Listed here are transverse speed of sound, longitudinal speed of sound and lattice parameter a for 6 crystals of space group Fm-3m that contain fluorine. The values were obtained from calculations with PET-OMat-S in UPET 0.3.1.

| crystal | transverse speed of sound (km/s) | longitudinal speed of sound (km/s) | a (Å) |
|---|---|---|---|
| Rb2SiF6 | 1.519 | 2.94 | 8.6038 |
| Cs2SiF6 | 1.285 | 2.60 | 9.0520 |
| K2SiF6 | 1.826 | 3.49 | 8.2591 |
| Rb2KAsF6 | 1.865 | 3.77 | 9.2454 |
| Cs2NaYF6 | 1.982 | 3.55 | 9.1906 |
| RbKCo2F6 | 2.835 | 5.22 | 8.3056 |

Crystals with a higher longitudinal speed of sound mostly have a higher transverse speed of sound as well. An exception is seen for Rb2KAsF6 and Cs2NaYF6: Rb2KAsF6 has the higher longitudinal speed of sound of the two (3.77 km/s against 3.55 km/s), yet its transverse speed of sound is lower (1.865 km/s against 1.982 km/s). Of the listed crystals, RbKCo2F6 has the highest transverse speed of sound, at 2.835 km/s, and Cs2SiF6 the lowest, at 1.285 km/s. The transverse speed of sound decreases steadily down the group in the series K2SiF6 1.826 km/s, Rb2SiF6 1.519 km/s, Cs2SiF6 1.285 km/s, in which only one element is varied. The 3 crystals that contain silicon have a mean transverse speed of sound of 1.543 km/s, against 2.227 km/s for the remaining crystals.